# Calculated density, band gap and mean nearest-neighbour distance of crystals that contain zinc

The table below gives the density, band gap and mean nearest-neighbour distance of 11 crystals that contain zinc, which I calculated with WC in SIESTA. I did not calculate the mean atomic mass. It follows from the chemical formula.

```
crystal	structure	mean atomic mass (u)	density (g/cm³)	band gap (eV)	mean nearest-neighbour distance (Å)
NaZnH3	cubic perovskite	18.3	3.132	0.000	1.974
MgZn2Si3N6	P31m	26.9	4.204	0.987	1.787
MgZnO2	P-4m2	30.4	4.210	1.952	1.981
Zn2AsI	R3m	83.1	5.121	0.321	2.488
MgZn4CdO6	R3	41.2	5.511	0.960	1.983
ZnCd5Te6	R3	116.1	5.776	0.797	2.747
Zn3MoN4	P2_1	43.5	5.846	0.357	1.887
Mn2Zn2Te3Se	P3m1	87.8	6.555	0.000	2.790
YZn5	P6/mmm	69.3	7.153	0.000	2.628
Zn5Ga	P-6m2	66.1	7.698	0.000	2.655
ZnAg6Si	Pmm2	92.6	9.454	0.000	2.749
```

At the top end of mean nearest-neighbour distance is Mn2Zn2Te3Se with 2.790 Å. At the bottom end is MgZn2Si3N6 with 1.787 Å. Where the mean nearest-neighbour distance is larger, the mean atomic mass tends to be higher too. MgZnO2 and Zn3MoN4 go against this: MgZnO2 has the larger mean nearest-neighbour distance of the two (1.981 Å against 1.887 Å), yet its mean atomic mass is lower (30.4 u against 43.5 u).